Mean nearest-neighbour distance and surface energy of films with (110) faces that contain silicon

The following table gives mean nearest-neighbour distance and surface energy for 10 films with (110) faces that contain silicon, as calculated by UPET 0.3.1 at the PET-OMat-S level.

| crystal | crystal structure | film | mean nearest-neighbour distance (Å) | surface energy (J/m²) |
|---|---|---|---|---|
| WSi2(110) | I4/mmm | 11.4 Å | 2.55 | 2.037 |
| VPtSi(110) | half-Heusler | 4.1 Å | 2.43 | 1.698 |
| MnNi2Si(110) | Heusler | 6.0 Å | 2.41 | 1.523 |
| NiPtSi(110) | half-Heusler | 5.8 Å | 2.37 | 1.472 |
| CoPtSiGe(110) | P4mm | 4.6 Å | 2.34 | 0.700 |
| NiSiGe(110) | half-Heusler | 3.9 Å | 2.34 | 0.961 |
| CoNiSi2(110) | Pmm2 | 6.6 Å | 2.32 | 1.177 |
| ThSiO4(110) | I4_1/amd | 10.1 Å | 1.77 | 1.044 |
| Si2N2O(110) | Cmc2_1 | 14.2 Å | 1.67 | 1.867 |
| SiN2(110) | Pa-3 | 7.9 Å | 1.60 | 4.142 |

Across the listed crystals, surface energy and mean nearest-neighbour distance vary without a clear connection.